Calculated density of states near the Fermi level and net spin moment per atom of films that contain iron

The table below contains 10 films that contain iron, together with their density of states near the Fermi level and net spin moment per atom as calculated in VASP 6.6.1 with PBE.

```
crystal         crystal structure                     film  DOS within 0.2 eV of the Fermi level (states/eV per atom)  net moment per atom (μB)
Mn2Fe5(001)                     –  10 Å, Mn at the surface                                                      1.066                       2.5
Fe5Ni(100)                   Cmmm                    6.0 Å                                                      1.056                       2.4
Fe5Co(010)                   Cmmm                    4.0 Å                                                      1.050                       2.5
FePd(11-20)                  R-3m                    4.1 Å                                                      1.039                       1.7
Fe5Ni7Cu2(001)                  –   9 Å, Cu at the surface                                                      1.038                       1.3
FeNi(101)                       –  10 Å, Fe at the surface                                                      0.895                       1.7
FeCoNi(001)                  P2/m                   18.4 Å                                                      0.870                       1.7
Fe3CoPt(0001)                   –   8 Å, Pt at the surface                                                      0.868                       2.1
Fe2Si(10-10)                P-3m1                   13.6 Å                                                      0.679                       0.9
Fe3Ge(111)             Cu3Au type                   10.5 Å                                                      0.615                       1.7
```

In most cases, the crystals with a larger net spin moment per atom are also those with a higher density of states near the Fermi level. One exception concerns Fe3CoPt(0001) and Fe5Ni7Cu2(001). The net spin moment per atom is larger for Fe3CoPt(0001) (2.1 μB) than for Fe5Ni7Cu2(001) (1.3 μB), while the density of states near the Fermi level of Fe3CoPt(0001), at 0.868 states/eV per atom, is lower than that of Fe5Ni7Cu2(001), at 1.038 states/eV per atom. Of all crystals listed, Mn2Fe5(001) has the highest density of states near the Fermi level (1.066 states/eV per atom), while Fe3Ge(111) has the lowest (0.615 states/eV per atom).